Table of net spin moment per atom, formation energy and band gap for crystals that contain oxygen

The table lists net spin moment per atom, formation energy and band gap for 10 crystals that contain oxygen. All values were calculated with r2SCAN in VASP 6.6.1.

```
crystal     structure  net moment per atom (μB)  formation energy (eV/atom)  band gap (eV)
HfTi2NbO8        Cmmm                       0.1                       -3.34           0.00
Sr2TiRuO6       Fm-3m                       0.2                       -2.81           0.00
Ba2MnCoO6       P-3m1                       0.4                       -2.33           0.00
LaMnAsO        P4/nmm                       0.0                       -2.24           1.01
AlGaFe4O8       F-43m                       1.3                       -1.98           0.00
Sr2NbRuO6      P4/mmm                       0.1                       -2.70           0.00
TiVO4      P2_12_12_1                       0.2                       -3.00           0.27
VSn3O8           Immm                       0.1                       -2.06           0.96
NiO              R-3m                       0.0                       -1.20           2.31
Y3VO6           P-62m                       0.2                       -3.39           0.72
```

- Where the band gap is larger, the net spin moment per atom is mostly smaller.
- Not every pair fits. For TiVO4 the band gap is 0.27 eV, for HfTi2NbO8 it is 0.00 eV, so TiVO4 has the larger band gap. Its net spin moment per atom, 0.2 μB, is still larger than that of HfTi2NbO8, 0.1 μB.
- Y3VO6 and Sr2NbRuO6 likewise do not follow the tendency. With 0.72 eV, the band gap of Y3VO6 is larger than the 0.00 eV of Sr2NbRuO6. Its net spin moment per atom of 0.2 μB is nonetheless larger than 0.1 μB.

Calculations of this kind do not show whether all of these crystals can be made. Some exist only on paper.